### Crystals that contain aluminium: volume per atom, minimum direct gap and formation energy

For 8 crystals that contain aluminium, the volume per atom, minimum direct gap and formation energy were calculated at the r2SCAN level using VASP. The results are collected in the following table. Note on the columns: the mean atomic mass is obtained from the formula, not from the calculations.

```
crystal        structure  volume per atom (Å³)  minimum direct gap (eV)  formation energy (eV/atom)  mean atomic mass (u)
YAlO3               Pnma                  10.2                     6.26                      -3.704                 32.78
ScAl2N3             Immm                   9.4                     2.71                      -1.626                 23.49
Ba4Y2ScAlSe10         Cm                  29.6                     2.11                      -2.121                 88.27
NbAlO4              Cmmm                  10.3                     1.63                      -2.969                 30.65
Sc6AlGaN8             C2                  10.9                     0.96                      -1.804                 29.91
AlB2AsP2           I-4m2                  15.1                     0.94                      -0.259                 30.91
Al4SbAsP2          P-42m                  23.1                     0.89                      -0.538                 45.82
AlGa3InSb5           R3m                  30.2                     0.25                      -0.220                 95.98
```

As a rule, though not without exception, a crystal with a higher mean atomic mass also has a larger volume per atom. The trend does not hold for every pair. YAlO3 has the higher mean atomic mass (32.78 u against 29.91 u), yet its volume per atom is smaller than that of Sc6AlGaN8 (10.2 Å³ against 10.9 Å³). At one end of the volume per atom range stands AlGa3InSb5 with 30.2 Å³. At the other end stands ScAl2N3 with 9.4 Å³. Whether every crystal in the list can be made is not decided by such calculations. Some of them are purely hypothetical.